This table reports the lattice parameter a and density of 11 crystals of space group Pm that contain selenium, calculated with Stillinger-Weber using LAMMPS. No calculation is involved in the mean atomic mass, which follows from the composition given by the formula.

| crystal | mean atomic mass (u) | a (Å) | density (g/cm³) |
|---|---|---|---|
| Zn2CdHgSe3S | 89 | 7.10 | 6.06 |
| Zn2CdHgSe2S2 | 83 | 7.05 | 5.81 |
| Zn5HgSe6 | 83 | 7.03 | 5.87 |
| Zn2Hg2TeSeS2 | 100 | 6.77 | 6.58 |
| Cd3HgSe4 | 107 | 7.00 | 6.37 |
| Zn2Hg2Te3Se | 124 | 7.58 | 6.98 |
| Cd6TeSe3S2 | 92 | 7.43 | 5.52 |
| Cd4Hg4SeS7 | 97 | 6.79 | 6.37 |
| ZnCd7TeSe3S4 | 84 | 7.30 | 5.30 |
| Zn8Cd2TeSeS8 | 61 | 6.89 | 4.57 |
| Zn2Hg2SeS3 | 88 | 6.59 | 6.37 |

The smallest lattice parameter a is found for Zn2Hg2SeS3 (6.59 Å), the largest lattice parameter a for Zn2Hg2Te3Se (7.58 Å). No clear relation between the lattice parameter a and the density is apparent in this table.